Below are calculated values of the mean nearest-neighbour distance and Fermi velocity for 11 crystals that contain aluminium. The method is PBEsol, and the program is GPAW 26.7.0. The mean atomic mass depends only on the formula, not on the calculations.

| crystal | structure | mean nearest-neighbour distance (Å) | mean atomic mass (u) | mean Fermi velocity (×10⁵ m/s) |
|---|---|---|---|---|
| TaAl | R-3m | 2.87 | 104.0 | 4.9 |
| AlWAs | I4mm | 2.66 | 95.2 | 4.2 |
| AlIn3 | I4/mmm | 3.15 | 92.9 | 12.2 |
| AlCu2W | Heusler | 2.58 | 84.5 | 2.6 |
| AlCuAg2 | P4/mmm | 2.73 | 76.6 | 11.0 |
| AlSb | I-4m2 | 2.81 | 74.4 | 11.6 |
| TiAlRu2 | Heusler | 2.61 | 69.2 | 3.4 |
| AlAg | NiAs type | 2.77 | 67.4 | 8.9 |
| NbAl | WC type | 2.85 | 59.9 | 4.8 |
| AlInP2 | P-6m2 | 2.46 | 50.9 | 3.7 |
| Ti2AlCu | Cmmm | 2.67 | 46.6 | 3.0 |

Of all crystals in the table, AlIn3 has the highest Fermi velocity, at 12.2 ×10⁵ m/s. The lowest Fermi velocity belongs to AlCu2W, at 2.6 ×10⁵ m/s. In most cases, a larger mean nearest-neighbour distance goes with a higher Fermi velocity. NbAl and AlCuAg2 go against this tendency. The mean nearest-neighbour distance of NbAl is larger, 2.85 Å against 2.73 Å. Yet its Fermi velocity is lower, 4.8 ×10⁵ m/s against 11.0 ×10⁵ m/s.